Results for crystals of space group P-1: minimum optical phonon frequency, Young's modulus and volume per atom

The table lists 9 crystals of space group P-1 with their minimum optical phonon frequency, Young's modulus and volume per atom. All values were calculated with PET-OMAD-S in UPET.

```
crystal    min. optical phonon at Γ (cm⁻¹)  Young's modulus (GPa)  volume per atom (Å³)
La3GeI5                              16.78                   13.9                  38.8
Tl2SnSe3                             16.56                   14.7                  29.3
Sb4Te3Se3                            37.81                   41.8                  28.9
V4AgBiO12                            60.02                   63.4                  14.9
ReSb4                                47.71                   94.1                  26.0
TaVS5                                64.79                   97.8                  18.4
CuIr                                 31.24                  143.4                  13.5
RuAs4                                96.60                  176.7                  18.8
HfWO4                               126.54                  264.0                  10.8
```

Of all crystals in the table, La3GeI5 has the largest volume per atom and HfWO4 the smallest. The volume per atom and the Young's modulus tend to move in opposite directions. A larger volume per atom usually comes with a lower Young's modulus. An exception to the trend: RuAs4 has a larger volume per atom than V4AgBiO12 (18.8 Å³ against 14.9 Å³), but a higher Young's modulus (176.7 GPa against 63.4 GPa).